Table of Poisson's ratio, mean nearest-neighbour distance, heat capacity at 300 K and longitudinal speed of sound for a set of crystals that contain yttrium

For 14 crystals that contain yttrium, the Poisson's ratio, mean nearest-neighbour distance, heat capacity at 300 K and longitudinal speed of sound have been calculated with PBEsol, using Quantum ESPRESSO 7.5. The results are collected in the table below.

\begin{tabular}{lrrrrr}
\hline
crystal & structure & Poisson's ratio & mean nearest-neighbour distance (Å) & isobaric heat capacity at 300 K (J/(K·mol of atoms)) & longitudinal speed of sound (km/s) \\
\hline
YAu & CsCl type & 0.348 & 3.072 & 25.6 & 3.63 \\
YSb & rock salt & 0.258 & 3.057 & 24.6 & 4.37 \\
YAlAg2 & Heusler & 0.399 & 2.917 & 25.1 & 4.14 \\
YPb3S4 & Pm-3m & 0.350 & 2.905 & 25.4 & 3.65 \\
YInPd2 & Heusler & 0.369 & 2.896 & 25.5 & 4.23 \\
YCu2Pb & Heusler & 0.342 & 2.877 & 25.3 & 3.65 \\
LaYS2 & P4/mmm & 0.300 & 2.822 & 23.8 & 5.36 \\
YGe & Cmcm & 0.224 & 2.795 & 24.5 & 5.22 \\
YS & rock salt & 0.302 & 2.729 & 23.5 & 5.82 \\
YRu2Si2 & I4/mmm & 0.283 & 2.514 & 22.4 & 6.23 \\
KYO2 & R-3m & 0.246 & 2.409 & 21.8 & 6.17 \\
YOF & R-3m & 0.297 & 2.304 & 21.1 & 6.64 \\
YTaO4 & I4\_1/amd & 0.359 & 1.918 & 19.4 & 5.52 \\
YAsO4 & I4\_1/amd & 0.318 & 1.813 & 18.6 & 6.63 \\
\hline
\end{tabular}

Among all entries, the mean nearest-neighbour distance is largest for YAu, with 3.072 Å, and smallest for YAsO4, with 1.813 Å. A larger mean nearest-neighbour distance is, for the most part, accompanied by a higher heat capacity at 300 K. This does not hold for YSb and YInPd2. The mean nearest-neighbour distance is 3.057 Å for YSb and 2.896 Å for YInPd2, while the heat capacity at 300 K is 24.6 J/(K·mol of atoms) and 25.5 J/(K·mol of atoms), so the heat capacity at 300 K of YSb is lower.